Calculations with r2SCAN in the unnamed code gave the density and lattice parameter a of 9 crystals of space group P-3m1 that contain nitrogen. The table shows the results. The mean atomic mass comes from the chemical formula, not from the calculations.

| crystal | density (g/cm³) | a (Å) | mean atomic mass (u) |
|---|---|---|---|
| Ti8Mo4CN3 | 6.48 | 2.92 | 51 |
| Hf3Mo3C2N4 | 10.96 | 3.07 | 75 |
| Nb3Mo3C2N4 | 8.36 | 2.94 | 54 |
| Zr8Mo4CN3 | 7.54 | 3.18 | 73 |
| TaMo2N3 | 11.22 | 2.87 | 69 |
| MgZn2N2 | 5.60 | 3.31 | 37 |
| HfTaN2 | 14.18 | 3.00 | 97 |
| Hf8Mo4CN3 | 12.43 | 3.14 | 117 |
| CrMo3N4 | 8.66 | 2.82 | 49 |

The lattice parameter a is largest for MgZn2N2, at 3.31 Å. It is smallest for CrMo3N4, at 2.82 Å. Knowing the lattice parameter a of a crystal here says little about its density. The series Ti8Mo4CN3 2.92 Å, Zr8Mo4CN3 3.18 Å, Hf8Mo4CN3 3.14 Å changes one element down a group. Its lattice parameter a follows no single direction.